The following table lists 7 crystals that contain palladium together with their elastic constant C33, Young's modulus and Poisson's ratio, values that were obtained from PBEsol calculations carried out in SIESTA.

| crystal | C33 (GPa) | Young's modulus (GPa) | Poisson's ratio |
|---|---|---|---|
| K2PdF4 (P4/mmm) | 45.8 | 31.5 | 0.27 |
| ZnPdPb2O6 (R3) | 109.5 | 97.3 | 0.35 |
| BaLiPdH3 (P6_3/mmc) | 119.6 | 51.3 | 0.31 |
| Pd3Bi2Te2 (R-3m) | 151.8 | 82.8 | 0.34 |
| PdTe (NiAs type) | 171.4 | 62.5 | 0.41 |
| PdS (P4_2/mmc) | 246.2 | 40.6 | 0.44 |
| CoPdSeO (R3m) | 392.6 | 96.0 | 0.39 |

As a rough tendency, rather than a strict rule, the elastic constant C33 is higher for those crystals whose Poisson's ratio is higher. ZnPdPb2O6 runs against this tendency: its Poisson's ratio of 0.35 is higher than that of BaLiPdH3 (0.31), yet its elastic constant C33, 109.5 GPa, is lower than the 119.6 GPa found for BaLiPdH3.